**Crystals of space group C2/m that contain iridium: density of states near the Fermi level, formation energy, volume per atom and density**

The density of states near the Fermi level, formation energy, volume per atom and density given here for 15 crystals of space group C2/m that contain iridium are calculated values, obtained with PBE in VASP.

| crystal | DOS within 0.2 eV of the Fermi level (states/eV per atom) | formation energy (eV/atom) | volume per atom (Å³) | density (g/cm³) |
|---|---|---|---|---|
| IrTe2 | 0.22 | −0.2894 | 24.651 | 10.05 |
| Pt2IrTe6 | 0.23 | −0.3743 | 25.698 | 9.68 |
| Al5Ir | 0.33 | −0.3142 | 15.286 | 5.92 |
| Al5Co2Ir3 | 0.38 | −0.8042 | 13.002 | 10.59 |
| Sr2Ta2GaIr4 | 0.51 | −0.4673 | 22.247 | 11.41 |
| AlCuIr | 0.53 | −0.3728 | 13.565 | 11.54 |
| Sr2Zr2GaIr4 | 0.59 | −0.4734 | 21.062 | 10.48 |
| Sr2Ti2GaIr4 | 0.60 | −0.5601 | 21.590 | 9.48 |
| Fe4NiPtIr2 | 1.05 | −0.0806 | 12.960 | 13.80 |
| CoIr2Ru | 1.16 | 0.0309 | 13.509 | 16.73 |
| PdIr4 | 1.17 | 0.0604 | 14.628 | 19.87 |
| CoIr | 1.27 | 0.0077 | 12.809 | 16.28 |
| Co4Ir | 1.43 | 0.0481 | 11.741 | 12.11 |
| Co2Ir | 1.44 | 0.0459 | 12.300 | 13.95 |
| Co2IrRu | 1.45 | 0.1049 | 12.624 | 13.52 |

Among the crystals listed, PdIr4 has the highest density, at 19.87 g/cm³, and Al5Ir the lowest, at 5.92 g/cm³. As a rule, crystals whose density is higher also have a higher density of states near the Fermi level. One departure is seen for Al5Co2Ir3, whose density of 10.59 g/cm³ is higher than the 9.48 g/cm³ of Sr2Ti2GaIr4, while its density of states near the Fermi level of 0.38 states/eV per atom is lower than the 0.60 states/eV per atom of Sr2Ti2GaIr4. For the 3 crystals that contain aluminium, the mean density amounts to 9.35 g/cm³. For all others it is 13.11 g/cm³.